Listed here are 9 crystals that contain gallium together with their density and mean nearest-neighbour distance. The values were computed with PBE+D3(BJ) in VASP.

| crystal | density (g/cm³) | mean nearest-neighbour distance (Å) |
|---|---|---|
| GaSe (P6_3mc) | 5.045 | 2.460 |
| GaB7PN7 (Imm2) | 2.722 | 1.521 |
| GaSb3Te4Se2 (Cm) | 6.438 | 2.855 |
| GaTe (P6_3mc) | 5.485 | 2.560 |
| GaS (P6_3mc) | 3.945 | 2.340 |
| Al2Ga3B3N8 (Pmm2) | 3.436 | 1.625 |
| GaInTe2 (R3m) | 5.622 | 2.697 |
| GaAlAs2 (P-4m2) | 4.479 | 2.455 |
| GaTlSe2 (P-6m2) | 6.495 | 2.595 |

Among these crystals the mean nearest-neighbour distance is largest for GaSb3Te4Se2 (2.855 Å) and smallest for GaB7PN7 (1.521 Å). In general, the mean nearest-neighbour distance is larger where the density is higher.

Compared with GaSb3Te4Se2, GaTlSe2 has a higher density, 6.495 g/cm³ against 6.438 g/cm³. Its mean nearest-neighbour distance, however, is smaller: 2.595 Å against 2.855 Å. Along GaS 2.340 Å, GaSe 2.460 Å, GaTe 2.560 Å, where a single element moves down its group, the mean nearest-neighbour distance increases from each member to the next.